Density of states near the Fermi level and degree of spin polarisation near the Fermi level across a set of crystals that contain iron

The 15 crystals that contain iron in the following table are characterised by their density of states near the Fermi level and degree of spin polarisation near the Fermi level, each value being the result of a calculation with PBEsol in VASP 6.6.1.

| crystal | structure | DOS within 0.2 eV of the Fermi level (states/eV per atom) | degree of spin polarisation (%) |
|---|---|---|---|
| NdFeCoGe2 | I-4m2 | 1.51 | 63.1 |
| V2MnFe | P4/mmm | 0.95 | 43.3 |
| Fe4Co2NiPd | P4mm | 0.95 | 68.3 |
| Fe3Co2Pt3 | P-4m2 | 0.93 | 46.0 |
| Mn3Fe2Pt | P-3m1 | 0.83 | 71.8 |
| Zn2Fe6SeC | P4/mmm | 0.83 | 44.2 |
| Ga2Fe6C | P4/mmm | 0.74 | 67.2 |
| Fe2Cu2AsP | P4mm | 0.72 | 5.5 |
| FeCo | Imma | 0.71 | 59.3 |
| Fe3Mo3Sn2 | Amm2 | 0.64 | 0.6 |
| Fe3PtB4 | Imm2 | 0.61 | 60.9 |
| ZrFeBC | P4mm | 0.45 | 56.6 |
| MnFeBi2O6 | R3 | 0.41 | 96.5 |
| BaLaFe2O6 | Fm-3m | 0.34 | 45.9 |
| Al2FeB6 | C2/m | 0.25 | 12.9 |

Of the crystals listed, MnFeBi2O6 has the highest degree of spin polarisation near the Fermi level, 96.5 %, and Fe3Mo3Sn2 the lowest, at 0.6 %. The density of states near the Fermi level and the degree of spin polarisation near the Fermi level of these crystals do not appear to be related in any clear way. With respect to density of states near the Fermi level, Fe2Cu2AsP and FeCo are almost alike, at 0.72 states/eV per atom and 0.71 states/eV per atom, yet the degree of spin polarisation near the Fermi level is 5.5 % for the one and 59.3 % for the other. The 3 crystals that contain manganese have a mean degree of spin polarisation near the Fermi level of 70.5 %, whereas the others average 44.2 %.